Listed here are 6 iodine-doped crystals with their distance to the site's neighbours and change in volume per atom, all calculated at the GFN1-xTB level using tblite.

| crystal | crystal structure | defect | mean distance to neighbours (Å) | change in volume (%) |
|---|---|---|---|---|
| BeSe | zinc blende | I-doped, cell of 54 atoms | 2.46 | 2.59 |
| TaWMo2Se8 | Pmm2 | I-doped, cell of 24 atoms | 2.86 | 1.70 |
| WSe2 | P6_3/mmc | I-doped, cell of 24 atoms | 2.89 | 2.63 |
| AgCl | rock salt | I-doped, cell of 32 atoms | 2.94 | 2.14 |
| WMoSe4 | Pmma | I-doped, cell of 24 atoms | 2.95 | 4.00 |
| MoSe2 | P6_3/mmc | I-doped, cell of 24 atoms | 3.06 | 3.92 |

Of these crystals, I-doped WMoSe4 has the largest change in volume per atom, at 4.00 %, whilst I-doped TaWMo2Se8 has the smallest change in volume per atom, at 1.70 %. The change in volume per atom generally follows the distance to the site's neighbours: where one is larger, the other is usually larger. The tendency does not hold for I-doped TaWMo2Se8 against I-doped BeSe: the distance to the site's neighbours is larger for I-doped TaWMo2Se8 (2.86 Å against 2.46 Å), whereas its change in volume per atom is smaller (1.70 % against 2.59 %). I-doped AgCl and I-doped WMoSe4 have nearly the same distance to the site's neighbours (2.94 Å and 2.95 Å) but clearly different changes in volume per atom (2.14 % and 4.00 %).